What we had here were 7 point defects in crystals that contain niobium, and for each of them we calculated the change in volume per atom and maximum atomic spin moment with HSE06, using the unnamed plane-wave code.

| crystal | crystal structure | defect | change in volume (%) | max. spin moment of an atom (μB) |
|---|---|---|---|---|
| La3NbO7 | Pnma | Eu-doped, cell of 44 atoms | −0.605 | 5.983 |
| HfNb3O6 | R-3 | Ta-doped, cell of 40 atoms | −0.554 | 0.069 |
| KNbO3 | Amm2 | N-doped, cell of 40 atoms | 0.692 | 0.693 |
| NbGaO4 | C2/m | Sn-doped, cell of 36 atoms | 2.143 | 0.432 |
| Nb2O5 | C2/c | Sc-doped, cell of 28 atoms | 3.300 | 0.810 |
| NbAlO4 | C2/m | Sn-doped, cell of 36 atoms | 3.312 | 0.429 |
| LiNbO3 | R3c | La-doped, cell of 40 atoms | 4.849 | 0.622 |

Here maximum atomic spin moment did not follow change in volume per atom in either direction in any clear way. For change in volume per atom, the range ran from −0.605 % for Eu-doped La3NbO7 up to 4.849 % for La-doped LiNbO3.